## A look at point defects in crystals that contain lanthanum through their distance to the site's neighbours and change in volume per atom

Using UPET and the PET-MAD-S 1.6 method, we computed the distance to the site's neighbours and change in volume per atom for 10 point defects in crystals that contain lanthanum, and the table gathers them in one place.

```
crystal,crystal structure,defect,mean distance to neighbours (Å),change in volume (%)
LaRuSi,P4/nmm,"Al-doped, cell of 24 atoms",2.529,1.31
La2Bi,I4/mmm,"Hf-doped, cell of 30 atoms",3.209,-2.48
La2CuSi3,P-6m2,"Ba-doped, cell of 24 atoms",3.317,2.03
La,hcp,"4.17% Y, +0.8% biaxial strain in the (0001) plane",3.609,0.69
La2SeS,P4/mmm,"P-doped, cell of 32 atoms",2.960,0.38
LaAlO3,R-3c,12.5% Sr,2.712,-0.19
La2Mg17,R-3m,"Lu-doped, cell of 38 atoms",3.736,-0.71
La4BiSb,I4mm,"Si-doped, cell of 30 atoms",3.270,-0.94
LaTe,rock salt,"Hf-doped, cell of 32 atoms",3.028,-1.85
Li3LaSbP,P3m1,8.33% Mg,2.932,-0.12
```

The change in volume per atom ranges from -2.48 % for Hf-doped La2Bi up to 2.03 % for Ba-doped La2CuSi3. In this table, the distance to the site's neighbours and the change in volume per atom show no clear relation to each other. The crystals Ba-doped La2CuSi3 and Si-doped La4BiSb have nearly the same distance to the site's neighbours, 3.317 Å and 3.270 Å, yet their change in volume per atom differs clearly: 2.03 % against -0.94 %.